### The maximum atomic spin moment and Fermi velocity of crystals that contain manganese

The table below lists the maximum atomic spin moment and Fermi velocity of 11 crystals that contain manganese, all calculated with r2SCAN+rVV10 in VASP.

| crystal | structure | max. spin moment of an atom (μB) | mean Fermi velocity (×10⁵ m/s) |
|---|---|---|---|
| Mn3Pb | Cu3Au type | 3.900 | 3.152 |
| MnCo3 | Cu3Au type | 3.519 | 3.239 |
| Mn3Sn | Cu3Au type | 3.700 | 3.254 |
| Mn3Pt | Cu3Au type | 3.918 | 3.462 |
| MnFeSe2 | P-4m2 | 2.801 | 3.631 |
| MnFe3 | Cu3Au type | 3.573 | 4.189 |
| MnFePd2 | I-4m2 | 4.012 | 4.634 |
| MnFePt2 | I-4m2 | 3.926 | 4.657 |
| MnAl | P4/mmm | 2.756 | 5.097 |
| MnCo2Ge | Heusler | 3.238 | 5.398 |
| MnAg | CsCl type | 4.157 | 8.373 |

Knowing the maximum atomic spin moment of a crystal here tells us little about its Fermi velocity. No crystal here exceeds MnAg in maximum atomic spin moment, which reaches 4.157 μB, and none falls below MnAl, at 2.756 μB.